# Crystals of space group I4mm that contain silicon: volume per atom and elastic constant C12

Values of volume per atom and elastic constant C12 for 12 crystals of space group I4mm that contain silicon are given below. They were computed with UPET using PET-OMat-S.

```
crystal,volume per atom (Å³),C12 (GPa)
SrGaNi2Si,17.6,17.63
LaNi2SiSn,18.6,66.22
LaNiPtSi2,17.6,68.42
SrPtSi3,18.8,68.89
InPdSi,18.3,74.66
CoPdRuSi6,14.7,102.90
Ni4Pd3SiGe4,14.1,108.00
NbWMoSi6,14.0,140.19
Nb2VSi5Ge,14.5,144.67
VW2Si5Ge,13.7,148.71
Ti2VSi5Ge,14.2,165.81
PdWSi,14.5,266.44
```

The largest value of elastic constant C12 belongs to PdWSi (266.44 GPa), the smallest to SrGaNi2Si (17.63 GPa). In most cases, the larger the volume per atom, the lower the elastic constant C12. The tendency does not hold for PdWSi compared with NbWMoSi6. Although PdWSi has the larger volume per atom (14.5 Å³, against 14.0 Å³ for NbWMoSi6), its elastic constant C12 of 266.44 GPa is higher than the 140.19 GPa of NbWMoSi6. For CoPdRuSi6 and PdWSi, volume per atom is nearly the same, 14.7 Å³ and 14.5 Å³. Elastic constant C12, at 102.90 GPa and 266.44 GPa, is clearly different.